Crystals of space group Pm that contain selenium: lattice parameter b, maximum zone-centre phonon frequency without LO shift and density

Each row of the table is one of 6 crystals of space group Pm that contain selenium. The columns give the lattice parameter b, maximum zone-centre phonon frequency without LO shift and density. These are results of LDA calculations in CP2K 2026.2.

| crystal | b (Å) | max. phonon at Γ, no LO shift (cm⁻¹) | density (g/cm³) |
|---|---|---|---|
| CdSnTeSe | 4.20 | 148.7 | 6.9 |
| Zn4Te3Se | 4.18 | 218.0 | 5.8 |
| HgSnTeSe | 4.12 | 122.9 | 8.2 |
| GeSnSe2 | 4.03 | 142.4 | 6.0 |
| Al4TeSeS2 | 3.77 | 470.0 | 3.1 |
| ZrSnSe2S2 | 3.65 | 330.3 | 5.1 |

HgSnTeSe has the highest density, with 8.2 g/cm³. Al4TeSeS2 has the lowest, with 3.1 g/cm³. The maximum zone-centre phonon frequency without LO shift and the density tend to move in opposite directions. There may be exceptions. The tendency does not hold for CdSnTeSe and GeSnSe2. The maximum zone-centre phonon frequency without LO shift of CdSnTeSe is 148.7 cm⁻¹, that of GeSnSe2 is 142.4 cm⁻¹. The density of CdSnTeSe is 6.9 g/cm³, that of GeSnSe2 is 6.0 g/cm³, so it is higher for CdSnTeSe.